Computed density of states near the Fermi level, work function and mean nearest-neighbour distance for films that contain titanium

Using VASP 6.6.1 at the r2SCAN level, I obtained the density of states near the Fermi level, work function and mean nearest-neighbour distance of 10 films that contain titanium, as listed below.

```
crystal          crystal structure    film  DOS within 0.2 eV of the Fermi level (states/eV per atom)  work function (eV)  mean nearest-neighbour distance (Å)
ScTi2N3(010)                  Immm   8.6 Å                                                        0.3                 2.4                                 2.08
Ti4VN5(001)                   Immm  22.2 Å                                                        0.5                 3.0                                 2.07
HfTiSi2(010)                P2_1/m   7.4 Å                                                        0.5                 3.8                                 2.49
TiMo3N2(010)                  Imm2   4.2 Å                                                        0.6                 3.9                                 2.08
TiMoSi2(100)                Pmn2_1   7.9 Å                                                        0.7                 4.3                                 2.43
TiAl2CoNi2(010)               Amm2   4.0 Å                                                        0.7                 4.4                                 2.27
TiCu(001)                   P4/nmm  17.5 Å                                                        0.9                 4.2                                 2.58
HfTiN(010)                    Cmmm   3.7 Å                                                        1.0                 3.8                                 2.09
TiGe2(001)                    Fddd   6.5 Å                                                        1.0                 4.1                                 2.65
TiW(100)                      Cmmm   9.4 Å                                                        1.3                 3.8                                 2.67
```

In this table TiW(100) has the largest mean nearest-neighbour distance, 2.67 Å, and Ti4VN5(001) the smallest, 2.07 Å. In most cases, the crystal with the larger mean nearest-neighbour distance also has the higher density of states near the Fermi level. The tendency does not hold for HfTiSi2(010) and HfTiN(010): although the mean nearest-neighbour distance of HfTiSi2(010) (2.49 Å) is larger than that of HfTiN(010) (2.09 Å), the density of states near the Fermi level of HfTiSi2(010) (0.5 states/eV per atom) is lower than that of HfTiN(010) (1.0 states/eV per atom). The mean nearest-neighbour distance is nearly the same for ScTi2N3(010) and HfTiN(010) (2.08 Å and 2.09 Å), yet their densities of states near the Fermi level differ clearly: 0.3 states/eV per atom and 1.0 states/eV per atom.